### Density, formation energy and volume per atom for a set of crystals that contain zirconium

For 7 crystals that contain zirconium, we calculated the density, formation energy and volume per atom with PBE in SIESTA 5.4.2, and the results are collected in the table below. From the formula alone, the mean atomic mass is fixed, so it is not a computed result.

| crystal | structure | density (g/cm³) | formation energy (eV/atom) | volume per atom (Å³) | mean atomic mass (u) |
|---|---|---|---|---|---|
| ZrTiSi2O8 | P321 | 2.228 | -2.831 | 20.076 | 27 |
| SrZr2SnO6 | P4/mmm | 5.533 | -2.889 | 14.550 | 48 |
| Zr2CN | Fmmm | 6.828 | -1.521 | 12.675 | 52 |
| Zr5NbN6 | P-3m1 | 7.331 | -1.830 | 11.950 | 53 |
| ZrHf2GeO8 | C2/m | 8.205 | -2.792 | 10.943 | 54 |
| ZrTiSe4 | P-4m2 | 5.435 | -0.980 | 23.169 | 76 |
| ZrHfSe4 | P2_1/c | 6.310 | -1.248 | 25.684 | 98 |

ZrHfSe4 shows the largest volume per atom in the set, 25.684 Å³, and ZrHf2GeO8 the smallest, 10.943 Å³. A larger volume per atom mostly goes together with a lower density. Exceptions do occur. ZrHfSe4 has a larger volume per atom than ZrTiSi2O8 (25.684 Å³ against 20.076 Å³), yet its density is higher (6.310 g/cm³ against 2.228 g/cm³). Despite occupying more volume per atom, ZrHfSe4 exceeds ZrTiSi2O8 in density. Its atoms weigh 98 u on average, compared with 27 u for ZrTiSi2O8, and since density is mean atomic mass over volume per atom, this larger mass decides the comparison.

It should be kept in mind that calculations of this kind say nothing about whether all of these crystals can be made. Several exist only on paper.